Values of formation energy and density of states near the Fermi level for 10 crystals of space group P4/mmm are given below. They were calculated with Quantum ESPRESSO 7.5 at the PBE level.

\begin{tabular}{lrr}
\hline
crystal & formation energy (eV/atom) & DOS within 0.2 eV of the Fermi level (states/eV per atom) \\
\hline
Sr2TlAgO4 & -1.3882 & 0.0 \\
InPt6P & -0.1343 & 0.7 \\
BaAl2SnO6 & -2.1731 & 0.2 \\
Co3NiRu4 & 0.3271 & 1.6 \\
SrMnNO2 & -1.4658 & 0.3 \\
Ba3CaAs2O & -1.2713 & 0.2 \\
InPt6Sb & -0.2840 & 0.4 \\
Li3SeS2 & -0.7170 & 0.3 \\
KLaRu2S6 & -0.7095 & 0.8 \\
TiAlRu2 & -0.7289 & 0.6 \\
\hline
\end{tabular}

- Crystals with a higher formation energy mostly have a higher density of states near the Fermi level as well.
- An exception: Ba3CaAs2O has a higher formation energy than SrMnNO2 (-1.2713 eV/atom against -1.4658 eV/atom), yet its density of states near the Fermi level of 0.2 states/eV per atom is lower than the 0.3 states/eV per atom of SrMnNO2.
- The mean formation energy is -1.5746 eV/atom for crystals that contain oxygen, of which there are 4. For the rest it is -0.3744 eV/atom.